Calculated work function, density of states near the Fermi level and mean nearest-neighbour distance of films with (10-10) faces that contain palladium

The table summarizes PBEsol results from GPAW 26.7.0 for the work function, density of states near the Fermi level and mean nearest-neighbour distance of 7 films with (10-10) faces that contain palladium.

| crystal | crystal structure | film | work function (eV) | DOS within 0.2 eV of the Fermi level (states/eV per atom) | mean nearest-neighbour distance (Å) |
|---|---|---|---|---|---|
| CoPdSn2(10-10) | P-3m1 | 10.2 Å | 4.3 | 0.696 | 2.553 |
| CuPd(10-10) | – | 9 Å, Cu at the surface | 4.9 | 0.787 | 2.528 |
| FePd(10-10) | NiAs type | 7.0 Å | 4.9 | 0.845 | 2.559 |
| NiPd(10-10) | – | 9 Å, Ni at the surface | 5.0 | 1.773 | 2.496 |
| Pd(10-10) | – | 9 Å, Pd at the surface | 5.3 | 1.674 | 2.659 |
| PdRu(10-10) | – | 9 Å, Ru at the surface | 5.4 | 1.863 | 2.627 |
| PdPt(10-10) | – | 9 Å, Pt at the surface | 5.7 | 1.502 | 2.659 |

Broadly, crystals with a larger work function also tend to have a larger mean nearest-neighbour distance. Still, there are departures from the trend, such as NiPd(10-10) and CoPdSn2(10-10). Here NiPd(10-10) has the larger work function, at 5.0 eV against 4.3 eV, while its mean nearest-neighbour distance is smaller, at 2.496 Å against 2.553 Å.